**Estimated Vickers hardness, Debye temperature, density and mean nearest-neighbour distance computed for a set of crystals of three elements**

The table below lists the estimated Vickers hardness, Debye temperature, density and mean nearest-neighbour distance of 6 crystals of three elements, all calculated with PBEsol in the unnamed plane-wave code.

\begin{tabular}{lrrrrr}
\hline
crystal & structure & estimated Vickers hardness (GPa) & elastic Debye temperature (K) & density (g/cm³) & mean nearest-neighbour distance (Å) \\
\hline
Al7Sb3As4 & R3m & 5 & 328.44 & 3.98 & 2.51 \\
B2PN & Pmn2\_1 & 31 & 1271.26 & 3.23 & 1.67 \\
Al4Sb3As & P-43m & 5 & 301.01 & 4.14 & 2.56 \\
Si2Ge3Sn & Cmc2\_1 & 7 & 365.39 & 4.66 & 2.43 \\
In5Sb4As & R3m & 3 & 199.17 & 5.66 & 2.76 \\
GeSn2C & P3m1 & 5 & 271.20 & 6.16 & 2.34 \\
\hline
\end{tabular}

The Debye temperature ranges from 199.17 K for In5Sb4As up to 1271.26 K for B2PN. The estimated Vickers hardness and the Debye temperature mostly rise together here, with a few crystals out of step. Split the table in two: the 3 crystals that contain antimony average 276.21 K in Debye temperature, and the rest average 635.95 K.